Table of mean nearest-neighbour distance, elastic constant C33, effective hole mass and effective electron mass for crystals of space group P-3m1

Below are the mean nearest-neighbour distance, elastic constant C33, effective hole mass and effective electron mass of 11 crystals of space group P-3m1. All values were calculated with PBE in VASP 6.6.1.

| crystal | mean nearest-neighbour distance (Å) | C33 (GPa) | hole mass (mₑ) | electron mass (mₑ) |
|---|---|---|---|---|
| Sr2MnSnO6 | 2.081 | 230.0 | 3.16 | 1.312 |
| CsAg3O2 | 2.358 | 11.8 | 0.77 | 1.276 |
| ScAlAg2O4 | 2.057 | 375.3 | 0.81 | 0.469 |
| ScAl2InO6 | 1.942 | 295.8 | 1.60 | 0.435 |
| CsTlBr2 | 3.491 | 23.5 | 1.66 | 0.418 |
| ScInN2 | 2.297 | 357.0 | 0.42 | 0.373 |
| Rb3BrCl2 | 3.474 | 18.3 | 1.55 | 0.363 |
| Sc2AlN3 | 2.174 | 463.2 | 0.43 | 0.313 |
| ScGa2InO6 | 2.005 | 253.0 | 2.21 | 0.286 |
| CaMg2N2 | 2.228 | 168.3 | 0.49 | 0.210 |
| Ag3IBr2 | 2.959 | 46.6 | 0.52 | 0.178 |

On the whole, the elastic constant C33 fell as the mean nearest-neighbour distance rose, though not in every case. One exception was ScInN2: its mean nearest-neighbour distance was larger than that of Sr2MnSnO6 (2.297 Å against 2.081 Å), yet its elastic constant C33 was higher (357.0 GPa against 230.0 GPa). These results did not establish that all the crystals can be made, and some of them exist only on paper.